**Calculated effective hole mass, mean nearest-neighbour distance and formation energy of crystals that contain iodine**

We ran PBE+D3 calculations in SIESTA for 6 crystals that contain iodine. The table shows the resulting effective hole mass, mean nearest-neighbour distance and formation energy.

```
crystal      structure  hole mass (mₑ)  mean nearest-neighbour distance (Å)  formation energy (eV/atom)
KNaLi2I2Cl2        R3m           0.822                                2.896                       -1.80
Sb2SeSI2        Pmc2_1           0.600                                2.802                       -0.56
Bi2IBr              Cm           0.516                                3.038                       -0.70
Sb4SeS3I4           Pm           0.732                                2.776                       -0.57
InAgI4            P2/m           0.892                                2.974                       -0.75
LiAuIBr           P3m1           0.797                                2.712                       -0.85
```

Of all crystals here, InAgI4 has the largest effective hole mass (0.892 mₑ) and Bi2IBr the smallest effective hole mass (0.516 mₑ). Crystals with a larger effective hole mass mostly have a lower formation energy. Compare Sb2SeSI2 and Bi2IBr. Sb2SeSI2 has a larger effective hole mass (0.600 mₑ, against 0.516 mₑ for Bi2IBr), but a higher formation energy (-0.56 eV/atom, against -0.70 eV/atom). Whether every crystal here can be made is not clear from these calculations. Some are hypothetical.